Crystals of space group C222: formation energy and mean nearest-neighbour distance

We calculated the formation energy and mean nearest-neighbour distance of 13 crystals of space group C222 with SevenNet-l3i5, using SevenNet 0.13.0. The table collects the results. The mean atomic mass is read off the formula. It is not an output of the calculations.

```
crystal    mean atomic mass (u)  formation energy (eV/atom)  mean nearest-neighbour distance (Å)
HfTi3O8                    37.5                     -3.1632                                 1.96
ZrTi3O8                    30.2                     -3.1014                                 1.96
ZrHfSi2O8                  37.8                     -2.8185                                 1.85
HfSi2GeO8                  36.3                     -2.4200                                 1.83
Si2SnO6                    30.1                     -2.2656                                 1.66
HfSn3O8                    55.2                     -2.0614                                 2.07
TiSn2O6                    42.4                     -1.8550                                 1.88
Ti3MoSi8                   38.7                     -0.5696                                 2.54
ZrTi3Si8                   38.3                     -0.5624                                 2.58
AuSn2Bi2                  170.5                     -0.0313                                 2.98
Cr2MoGe6                   70.6                     -0.0136                                 2.59
Al4Ni2W3                   86.3                     -0.0096                                 2.56
AuSn2Sb2                  135.6                      0.0008                                 2.90
```

The mean nearest-neighbour distance ranges from 1.66 Å for Si2SnO6 up to 2.98 Å for AuSn2Bi2. Crystals with a higher mean atomic mass mostly have a larger mean nearest-neighbour distance too. ZrTi3Si8 and HfSn3O8 are one counterexample. The mean atomic mass of HfSn3O8 (55.2 u) is higher than that of ZrTi3Si8 (38.3 u), but the mean nearest-neighbour distance of HfSn3O8 (2.07 Å) is smaller than that of ZrTi3Si8 (2.58 Å). Same mean atomic mass within a small margin, 37.8 u for ZrHfSi2O8 and 38.3 u for ZrTi3Si8, but a clear gap in mean nearest-neighbour distance: 1.85 Å and 2.58 Å.